This table covers 8 crystals of space group Cmcm. Its columns give the density and shear modulus. The numbers come from EAM calculations run in LAMMPS.

```
crystal   density (g/cm³)  shear modulus (GPa)
Fe2CoPt             13.08                82.90
FePd6Pt             12.92                60.07
TaCoCu              12.77                59.32
TaMo2               12.65               100.49
Cu3Ag3Pt            11.73                35.15
FeNi6Pt             11.25                72.53
Fe2CoPd              9.41                58.01
Al2CoNi              6.20                90.31
```

Let us start with the shear modulus. TaMo2 has the highest shear modulus in the table, at 100.49 GPa. Cu3Ag3Pt has the lowest, at 35.15 GPa. Sorting the crystals by density does not sort them by shear modulus. No clear link between the two appears here. TaCoCu and TaMo2 make an instructive pair. The density is 12.77 g/cm³ for TaCoCu and 12.65 g/cm³ for TaMo2. The shear modulus, however, is 59.32 GPa for TaCoCu and 100.49 GPa for TaMo2.